# Computed mean nearest-neighbour distance and minimum direct gap of selected crystals that contain tellurium

For 7 crystals that contain tellurium, the table reports the mean nearest-neighbour distance and minimum direct gap, computed at the revPBE+D3(BJ) level in Quantum ESPRESSO. Mean atomic masses are derived from the formulas and do not depend on the calculations.

\begin{tabular}{lrrrr}
\hline
crystal & structure & mean atomic mass (u) & mean nearest-neighbour distance (Å) & minimum direct gap (eV) \\
\hline
BeTe & wurtzite & 68 & 2.400 & 2.9 \\
MgTe & wurtzite & 76 & 2.757 & 2.8 \\
MgTe & zinc blende & 76 & 2.758 & 2.8 \\
ZnTe & zinc blende & 96 & 2.622 & 1.5 \\
CdTe & wurtzite & 120 & 2.814 & 0.9 \\
BiSbTeSe2 & R3m & 123 & 2.894 & 0.3 \\
Bi2Te3 & R-3m & 160 & 3.088 & 0.3 \\
\hline
\end{tabular}

As a tendency, the mean atomic mass is higher for crystals whose mean nearest-neighbour distance is larger. One case that departs from this is MgTe (zinc blende), whose mean nearest-neighbour distance of 2.758 Å exceeds the 2.622 Å of ZnTe, while its mean atomic mass of 76 u is lower than the 96 u of ZnTe. Of the crystals listed, Bi2Te3 has the largest mean nearest-neighbour distance (3.088 Å) and BeTe the smallest (2.400 Å).